A table of density of states near the Fermi level, work function and mean nearest-neighbour distance for films with (100) faces

Below are the density of states near the Fermi level, work function and mean nearest-neighbour distance of 15 films with (100) faces. They come from PBEsol calculations in the unnamed code.

| crystal | crystal structure | film | DOS within 0.2 eV of the Fermi level (states/eV per atom) | work function (eV) | mean nearest-neighbour distance (Å) |
|---|---|---|---|---|---|
| AgPd3(100) | I4/mmm | 3.9 Å | 1.4 | 5.06 | 2.679 |
| CoRh(100) | C2/m | 12.5 Å | 1.4 | 5.18 | 2.493 |
| TaMo2(100) | Fmmm | 9.5 Å | 1.0 | 4.04 | 2.635 |
| YMnAl(100) | P4/nmm | 10.5 Å | 1.0 | 3.68 | 2.585 |
| LaNi2Ge2(100) | I4/mmm | 4.2 Å | 0.9 | 3.94 | 2.402 |
| ThMn2Ge2(100) | I4/mmm | 8.0 Å | 0.8 | 4.13 | 2.505 |
| HfTiN(100) | Cmmm | 3.5 Å | 0.7 | 3.84 | 2.093 |
| CaCo2Si2(100) | – | 10 Å, Co at the surface | 0.7 | 4.17 | 2.371 |
| La2Co2SiSn(100) | – | 8 Å, Sn at the surface | 0.6 | 3.20 | 2.484 |
| TiNbO4(100) | – | 13 Å, O at the surface | 0.5 | 4.80 | 1.906 |
| YGa3Pt(100) | I-4m2 | 8.1 Å | 0.5 | 4.17 | 2.610 |
| Zr2SiGe(100) | Pmn2_1 | 11.5 Å | 0.4 | 3.58 | 2.590 |
| MgNi2P(100) | Pnma | 16.0 Å | 0.4 | 3.51 | 2.308 |
| PdSi(100) | Pnma | 11.1 Å | 0.4 | 4.88 | 2.406 |
| Ag8Au(100) | I4/mmm | 17.2 Å | 0.3 | 4.33 | 2.825 |

In this table, density of states near the Fermi level and work function show no clear relation. For work function, CoRh(100) stands at the top with 5.18 eV. La2Co2SiSn(100) stands at the bottom with 3.20 eV.